**Band gap, elastic constant C12 and volume per atom of crystals of three elements**

We calculate the band gap, elastic constant C12 and volume per atom of 15 crystals of three elements with r2SCAN+rVV10, using VASP 6.6.1, and collect the results in the table below.

| crystal | structure | band gap (eV) | C12 (GPa) | volume per atom (Å³) |
|---|---|---|---|---|
| NiSb2O6 | P-31m | 1.9 | 159.9 | 11.3 |
| KMgF3 | cubic perovskite | 8.4 | 44.5 | 12.4 |
| GeSnN2 | R-3m | 0.0 | 112.9 | 12.8 |
| TiAlRu2 | Heusler | 0.0 | 161.5 | 13.8 |
| LuHS | P4/nmm | 0.7 | 71.5 | 14.3 |
| InAgO2 | R-3m | 0.7 | 79.0 | 14.6 |
| BaZrO3 | cubic perovskite | 3.7 | 89.0 | 14.9 |
| Ti4GeC3 | P-43m | 0.0 | 125.5 | 15.3 |
| TaFeSb | half-Heusler | 1.1 | 108.2 | 17.2 |
| Sc3PbB | Pm-3m | 0.0 | 27.5 | 20.4 |
| Ga3AsP2 | P3m1 | 1.6 | 47.8 | 20.9 |
| Mg2SeS | P-4m2 | 3.4 | 31.6 | 24.1 |
| WMoTe4 | P-6m2 | 0.9 | 30.5 | 25.8 |
| CsCdCl3 | cubic perovskite | 2.5 | 22.9 | 28.5 |
| InSiTe3 | P-31m | 0.6 | 26.2 | 31.4 |

TiAlRu2 shows the highest elastic constant C12 in the table, at 161.5 GPa, while CsCdCl3 has the lowest, at 22.9 GPa. In most cases, a larger volume per atom goes together with a lower elastic constant C12. One departure is seen for Ti4GeC3, whose volume per atom of 15.3 Å³ is larger than the 12.4 Å³ of KMgF3, while its elastic constant C12 of 125.5 GPa is higher than the 44.5 GPa of KMgF3.